### Crystals that contain fluorine compared by band gap and maximum atomic spin moment

Calculations with r2SCAN in VASP 6.6.1 gave the band gap and maximum atomic spin moment of the 12 crystals that contain fluorine in this table. Before these calculations, the crystal structures were relaxed with PBE.

| crystal | band gap (eV) | max. spin moment of an atom (μB) |
|---|---|---|
| KNaNiF4 (I4mm) | 3.299 | 1.72 |
| KNiF3 (cubic perovskite) | 3.160 | 1.71 |
| MgNiF4 (Cmmm) | 3.096 | 1.78 |
| Rb2CrAgF6 (Fm-3m) | 2.774 | 2.85 |
| Cs2LiFeF6 (P-3m1) | 2.676 | 4.24 |
| CaMnI2F2 (R-3m) | 2.650 | 4.55 |
| Rb2LiFeF6 (P-3m1) | 2.634 | 4.24 |
| CrF3 (R-3c) | 2.132 | 2.87 |
| LiRhF6 (R-3) | 0.000 | 1.24 |
| V3C2F (P-4m2) | 0.000 | 1.26 |
| LiIrF6 (R-3) | 0.000 | 1.28 |
| Fe2OF3 (Amm2) | 0.000 | 4.07 |

Across this table, band gap and maximum atomic spin moment vary without a clear connection. For the 3 crystals that contain nickel, the mean band gap is 3.185 eV. For the rest it is 1.430 eV.